Ionisation energy, minimum direct gap and surface energy of films with (001) faces

The ionisation energy, minimum direct gap and surface energy of 6 films with (001) faces follow. They were calculated with VASP, using PBE.

\begin{tabular}{lrrrrr}
\hline
crystal & crystal structure & film & ionisation energy (eV) & minimum direct gap (eV) & surface energy (J/m²) \\
\hline
Si2SnO6(001) & C2/c & 5.1 Å & 6.880 & 1.940 & 1.45 \\
Al2O3(001) & C2/m & 5.5 Å & 6.542 & 2.953 & 0.91 \\
MgF2(001) & Pa-3 & 7.5 Å & 8.142 & 5.352 & 0.75 \\
NbAlO4(001) & C2/m & 12.4 Å & 6.834 & 3.328 & 0.67 \\
KNaTe(001) & Pnma & 4.7 Å & 3.176 & 1.849 & 0.21 \\
NaBr(001) & rock salt & 9.1 Å & 6.404 & 4.207 & 0.12 \\
\hline
\end{tabular}

The highest surface energy belongs to Si2SnO6(001), at 1.45 J/m². The lowest surface energy belongs to NaBr(001), at 0.12 J/m². There is a positive tendency. Where the ionisation energy is higher, the surface energy is mostly higher too. An exception: MgF2(001) has a higher ionisation energy than Si2SnO6(001) (8.142 eV against 6.880 eV). Its surface energy is lower all the same (0.75 J/m² against 1.45 J/m²). Split the table. The 3 crystals that contain oxygen average 1.01 J/m² in surface energy. The others average 0.36 J/m². A close ionisation energy does not imply a close surface energy. For Si2SnO6(001) the values are 6.880 eV and 1.45 J/m². For NbAlO4(001) they are 6.834 eV and 0.67 J/m².